The table below lists the outward shift of the neighbours and maximum shift of a host atom of 12 germanium vacancies in crystals that contain tin, as calculated with GFN1-xTB in tblite 0.8.0.

| crystal | crystal structure | defect | mean outward shift of neighbours (Å) | max. shift of a host atom (Å) |
|---|---|---|---|---|
| SiGe5Sn2 | P3m1 | Ge vacancy (site 1 of 5), −2.4% biaxial strain in the (0001) plane, cell of 31 atoms | -0.61 | 2.130 |
| SiGe7Sn2 | R3m | Ge vacancy (site 6 of 7), cell of 29 atoms | -0.07 | 0.149 |
| Si8Ge3Sn | P3m1 | Ge vacancy (site 3 of 3), cell of 35 atoms | -0.37 | 0.692 |
| Ge9Sn | R3m | Ge vacancy (site 5 of 9), cell of 29 atoms | -0.07 | 0.130 |
| Si2Ge3Sn | P3m1 | Ge vacancy (next to 4 Si), cell of 23 atoms | -0.65 | 2.321 |
| GeSn | wurtzite | Ge vacancy, cell of 35 atoms | -0.71 | 0.709 |
| SiGeSn | P3m1 | Ge vacancy (next to 1 Ge and 3 Sn), cell of 23 atoms | -0.38 | 0.608 |
| Si3Ge2SnC2 | P3m1 | Ge vacancy (3-fold site), cell of 31 atoms | -0.63 | 0.632 |
| Ge3Sn | P3m1 | Ge vacancy (site 3 of 6), cell of 31 atoms | -0.68 | 0.761 |
| Si2GeSn3 | P3m1 | Ge vacancy, cell of 23 atoms | -0.65 | 1.326 |
| SiGe2Sn | Pm | Ge vacancy (site 6 of 6), cell of 23 atoms | -0.32 | 0.634 |
| Ge15Sn | P3m1 | Ge vacancy (site 1 of 15), cell of 47 atoms | -0.17 | 0.207 |

The maximum shift of a host atom of the Ge vacancy in Si3Ge2SnC2, 0.632 Å, lies close to that of the Ge vacancy in SiGe2Sn, 0.634 Å. The outward shift of the neighbours, however, is -0.63 Å for the Ge vacancy in Si3Ge2SnC2 and -0.32 Å for the Ge vacancy in SiGe2Sn. In general, a larger maximum shift of a host atom goes together with a smaller outward shift of the neighbours. An exception is the Ge vacancy in SiGe5Sn2. Its maximum shift of a host atom of 2.130 Å exceeds the 0.709 Å of the Ge vacancy in GeSn, but its outward shift of the neighbours, -0.61 Å, is larger than that of the Ge vacancy in GeSn, -0.71 Å. Another case that does not follow the tendency concerns the Ge vacancy in Si8Ge3Sn and the Ge vacancy in Si3Ge2SnC2. The Ge vacancy in Si8Ge3Sn has the larger maximum shift of a host atom of the two (0.692 Å compared with 0.632 Å), whereas its outward shift of the neighbours is larger, at -0.37 Å compared with -0.63 Å for the Ge vacancy in Si3Ge2SnC2.